## Crystals of space group R3m: maximum atomic spin moments

Below are 14 crystals of space group R3m with their maximum atomic spin moments, calculated with PBEsol using SIESTA 5.4.2. No calculation was needed for the mean atomic mass. It is fixed by each formula.

| crystal | mean atomic mass (u) | max. spin moment of an atom (μB) |
|---|---|---|
| Co3Sn2TeSe | 88.68 | 0.210 |
| Co3Sn2SeS | 75.04 | 0.280 |
| NiCu3Pt | 88.88 | 0.422 |
| Ni2NF | 37.60 | 0.470 |
| Nb2Co7WMo3 | 82.31 | 0.906 |
| Co7W3Mo3 | 96.30 | 0.930 |
| Co2NF | 37.72 | 1.880 |
| MnHgSeS | 91.64 | 2.557 |
| CrCuSe2 | 68.37 | 2.946 |
| Fe2NF | 36.17 | 2.960 |
| MnCoSeS | 56.23 | 3.544 |
| MnCdS2 | 57.87 | 4.584 |
| MnCdSe2 | 81.32 | 4.657 |
| MnCdTe2 | 105.64 | 4.673 |

The range of maximum atomic spin moment runs from 0.210 μB for Co3Sn2TeSe up to 4.673 μB for MnCdTe2. Knowing the mean atomic mass of a crystal in this table says little about its maximum atomic spin moment. The mean maximum atomic spin moment is 4.638 μB among the 3 crystals that contain cadmium and 1.555 μB among the others. Nb2Co7WMo3 and MnCdSe2 have nearly the same mean atomic mass (82.31 u and 81.32 u) but clearly different maximum atomic spin moment (0.906 μB and 4.657 μB).